Each of the 10 crystals of space group P-62m in the table was calculated with PBE+D3(BJ) in Quantum ESPRESSO 7.5, and the rows give the resulting density, formation energy and band gap.

| crystal | density (g/cm³) | formation energy (eV/atom) | band gap (eV) |
|---|---|---|---|
| Ag4C2N3F3 | 5.0 | 0.408 | 0.0 |
| Au4C2N3F3 | 8.0 | 0.546 | 0.0 |
| Al3B3SbP2N3 | 3.2 | -0.244 | 0.0 |
| Al3B3Sb2PN3 | 3.9 | 0.017 | 0.0 |
| Al2GaB3P3N3 | 2.8 | -0.322 | 0.2 |
| AlGa2B3P3N3 | 3.2 | -0.197 | 0.2 |
| Al2GaB3As3N3 | 3.8 | -0.066 | 0.5 |
| AlGa2B3As3N3 | 4.1 | 0.048 | 0.5 |
| Ba2H3NO6 | 4.0 | -1.625 | 2.8 |
| Sr2H3NO6 | 3.5 | -1.656 | 2.9 |

As a rule, where the density is higher, the formation energy is higher too. The density of Ba2H3NO6 is higher than that of AlGa2B3P3N3, 4.0 g/cm³ compared with 3.2 g/cm³, and still its formation energy is lower: -1.625 eV/atom for Ba2H3NO6, -0.197 eV/atom for AlGa2B3P3N3. In the density column, the top value is found for Au4C2N3F3 and the bottom value for Al2GaB3P3N3, 8.0 g/cm³ and 2.8 g/cm³ respectively.